### Calculated shear modulus, volume per atom and bulk modulus for crystals of space group Pa-3

For 7 crystals of space group Pa-3 we calculated the shear modulus, volume per atom and bulk modulus with PBE+D3(BJ), using the unnamed code, and the results are collected in the following table.

```
crystal  shear modulus (GPa)  volume per atom (Å³)  bulk modulus (GPa)
ZrTe2                  20.04                  29.4               68.82
HfSe2                  32.29                  23.4               90.78
TaSe2                  34.52                  21.1              113.96
PtSe2                  36.26                  19.5              123.66
IrS2                   95.32                  15.3              180.44
RuSe2                 100.42                  17.4              153.14
FeSe2                 110.24                  15.5              137.27
```

The largest volume per atom belongs to ZrTe2 (29.4 Å³). The smallest volume per atom belongs to IrS2 (15.3 Å³). On the whole, the bulk modulus goes down as the volume per atom goes up: where the volume per atom is larger, the bulk modulus tends to be lower. The tendency does not hold everywhere. Compare RuSe2 and FeSe2: the volume per atom is 17.4 Å³ for RuSe2 and 15.5 Å³ for FeSe2, while the bulk modulus is 153.14 GPa for RuSe2 and 137.27 GPa for FeSe2, so the bulk modulus of RuSe2 is higher.